Using r2SCAN in VASP, I worked out the minimum direct gaps for 12 crystals that contain antimony, and these calculated values make up the table below. Before these calculations, the structures were relaxed using a different method, LDA. The mean atomic mass in the table is not a calculated result, as it follows directly from the chemical formula.

| crystal | structure | minimum direct gap (eV) | mean atomic mass (u) |
|---|---|---|---|
| ScSbTe3 | C2 | 0.45 | 109.9 |
| CdSb | Pbca | 0.69 | 117.1 |
| B3SbAsP | P3m1 | 1.71 | 43.3 |
| Ga5SbAs2P2 | R3m | 0.20 | 68.2 |
| InSb | zinc blende | 0.29 | 118.3 |
| InSb | wurtzite | 0.32 | 118.3 |
| K3TaSb2O9 | P-3m1 | 2.51 | 45.7 |
| Al6Sb2As3P | Pmm2 | 1.12 | 55.1 |
| GaAlSb2 | Cm | 0.69 | 85.1 |
| AlSb | zinc blende | 2.33 | 74.4 |
| Na3TaSb2O9 | P-3m1 | 3.03 | 42.5 |
| Zn4Si3GeSb8 | P-4 | 0.56 | 87.0 |

The minimum direct gap is largest for Na3TaSb2O9, at 3.03 eV, and smallest for Ga5SbAs2P2, at 0.20 eV. Crystals whose mean atomic mass is higher mostly turn out to have a smaller minimum direct gap. CdSb goes against this. Its mean atomic mass is higher than that of Ga5SbAs2P2 (117.1 u against 68.2 u), yet its minimum direct gap is larger (0.69 eV against 0.20 eV). With nearly equal mean atomic mass, 43.3 u for B3SbAsP and 42.5 u for Na3TaSb2O9, the two crystals still have a clearly different minimum direct gap, 1.71 eV and 3.03 eV.